# Bulk modulus, Poisson's ratio and mean nearest-neighbour distance across crystals that contain germanium

Here we have 13 crystals that contain germanium, and for each one the table lists the bulk modulus, Poisson's ratio and mean nearest-neighbour distance, which we calculated with r2SCAN in the unnamed code.

<table>
<tr><th>crystal</th><th>bulk modulus (GPa)</th><th>Poisson's ratio</th><th>mean nearest-neighbour distance (Å)</th></tr>
<tr><td>GeC (P3m1)</td><td>190</td><td>0.167</td><td>1.976</td></tr>
<tr><td>Ge11Sn (P3m1)</td><td>66</td><td>0.207</td><td>2.479</td></tr>
<tr><td>TaNbGe (I4/mmm)</td><td>184</td><td>0.362</td><td>2.670</td></tr>
<tr><td>SiGe7 (Pmn2_1)</td><td>75</td><td>0.194</td><td>2.427</td></tr>
<tr><td>SiGePb2O8 (Cmm2)</td><td>192</td><td>0.303</td><td>1.887</td></tr>
<tr><td>AlRu2Ge (P4/mmm)</td><td>234</td><td>0.285</td><td>2.583</td></tr>
<tr><td>SiGeSn2O8 (P2/m)</td><td>243</td><td>0.277</td><td>1.876</td></tr>
<tr><td>Si7Ge4Sn (Cm)</td><td>82</td><td>0.211</td><td>2.390</td></tr>
<tr><td>LaAlGe (I4_1md)</td><td>76</td><td>0.225</td><td>2.740</td></tr>
<tr><td>SiGe3Sn2 (Imm2)</td><td>62</td><td>0.215</td><td>2.486</td></tr>
<tr><td>Ge3SnSe8 (C2)</td><td>18</td><td>0.241</td><td>2.382</td></tr>
<tr><td>VMoSi2Ge2 (Aem2)</td><td>179</td><td>0.177</td><td>2.598</td></tr>
<tr><td>ZrTiNi2Ge2 (P-4m2)</td><td>153</td><td>0.254</td><td>2.475</td></tr>
</table>

Mean nearest-neighbour distance and bulk modulus don't seem to be connected in any clear way for these crystals.